**Crystals of space group I-42m: mean nearest-neighbour distance and density**

Calculations with PET-OMat-S in UPET gave the mean nearest-neighbour distance and density of 9 crystals of space group I-42m shown in the table.

| crystal | mean nearest-neighbour distance (Å) | density (g/cm³) |
|---|---|---|
| Ga3AlAs4 | 2.4855 | 4.7 |
| ZnIn2S4 | 2.4046 | 4.0 |
| ZnIn2Te4 | 2.7416 | 5.4 |
| MgZnCd2Te4 | 2.7508 | 5.0 |
| Al2Ga2PN3 | 2.0133 | 4.2 |
| CdCu2SnS4 | 2.3729 | 4.7 |
| Zn2Al2Pd5Pt7 | 2.7488 | 14.4 |
| CdCu2I4 | 2.6686 | 5.2 |
| ZnIn2Se4 | 2.5406 | 5.1 |

Of all entries, Zn2Al2Pd5Pt7 has the highest density, at 14.4 g/cm³, and ZnIn2S4 the lowest, at 4.0 g/cm³. In most cases, the higher the density, the larger the mean nearest-neighbour distance. One exception: density is 5.4 g/cm³ for ZnIn2Te4 and 5.0 g/cm³ for MgZnCd2Te4, while mean nearest-neighbour distance is 2.7416 Å for ZnIn2Te4 and 2.7508 Å for MgZnCd2Te4, so the mean nearest-neighbour distance of ZnIn2Te4 is smaller despite its higher density. Crystals that contain aluminium (3 entries) have a mean density of 7.8 g/cm³, the others one of 4.9 g/cm³.